# Table of crystals of space group Pmmm that contain palladium with net spin moment per atom and volume per atom

The table lists net spin moment per atom and volume per atom for 12 crystals of space group Pmmm that contain palladium. I calculated all values with PBEsol in VASP.

\begin{tabular}{lrr}
\hline
crystal & net moment per atom (μB) & volume per atom (Å³) \\
\hline
MnFe2Pd5Pt4 & 1.08 & 14.2 \\
CoPdPtW & 0.08 & 13.7 \\
Ni3Pd2Pt3 & 0.39 & 13.3 \\
CoCuPdPt & 0.66 & 13.0 \\
FeCoPdPt & 1.37 & 13.0 \\
Co4PdPt3 & 1.10 & 12.9 \\
FeCoCuPd & 1.22 & 12.1 \\
MnFe2CoNi2Pd2 & 1.53 & 12.0 \\
Fe2Co2Ni2PdPt & 1.38 & 11.8 \\
FeCoNiPd & 1.38 & 11.8 \\
Fe2Ni5Pd & 1.17 & 11.2 \\
Fe2CoNi4Pd & 1.28 & 11.2 \\
\hline
\end{tabular}

The volume per atom and the net spin moment per atom tend to move in opposite directions here. One exception: MnFe2CoNi2Pd2 has a larger volume per atom than Fe2Ni5Pd, 12.0 Å³ against 11.2 Å³, but its net spin moment per atom is larger, 1.53 μB against 1.17 μB. MnFe2Pd5Pt4 and Ni3Pd2Pt3 break the tendency too. MnFe2Pd5Pt4 has the larger volume per atom (14.2 Å³ against 13.3 Å³), yet its net spin moment per atom is larger (1.08 μB against 0.39 μB). I split the table: 7 crystals contain platinum, with a mean volume per atom of 13.1 Å³. The rest have a mean of 11.7 Å³. I cannot tell from these calculations whether every crystal here can be made. Some of them exist only on paper.